# Computed defect formation energy and density of states near the Fermi level for point defects in crystals that contain antimony

Each of the 7 point defects in crystals that contain antimony below is given with its defect formation energy and density of states near the Fermi level. These were calculated with PBE in GPAW 26.7.0.

```
crystal,crystal structure,defect,defect formation energy (eV),DOS within 0.4 eV of the Fermi level (states/eV per atom)
Ga2SbAs,R3m,"As-on-Sb antisite, cell of 28 atoms",-0.4,0.04
InBSbAs,P3m1,"Sb-on-As antisite, cell of 36 atoms",0.9,0.11
AlInSbN,R3m,"Al interstitial, cell of 29 atoms",0.1,0.22
SbAs4,C2/m,"As interstitial, cell of 31 atoms",2.1,0.26
In2SbAs,R-3m,"As vacancy, cell of 27 atoms",0.5,0.47
Co2Cu2SbAs,P4mm,"As vacancy, cell of 23 atoms",2.6,0.75
La4Sb3,I-43d,"La interstitial, cell of 29 atoms",2.5,0.94
```

The defect formation energy ranges from -0.4 eV for the As-on-Sb antisite in Ga2SbAs to 2.6 eV for the As vacancy in Co2Cu2SbAs. A higher density of states near the Fermi level goes with a higher defect formation energy in most cases here.

This does not hold for the Al interstitial in AlInSbN and the Sb-on-As antisite in InBSbAs. The Al interstitial in AlInSbN has the higher density of states near the Fermi level of the two, 0.22 states/eV per atom against 0.11 states/eV per atom. Its defect formation energy of 0.1 eV is lower than the 0.9 eV of the Sb-on-As antisite in InBSbAs. The table can be split by whether the crystals contain indium. The 3 that do have a mean defect formation energy of 0.5 eV. The others have a mean of 1.7 eV. Each defect is neutral. Its energy assumes atoms are exchanged with the pure elements.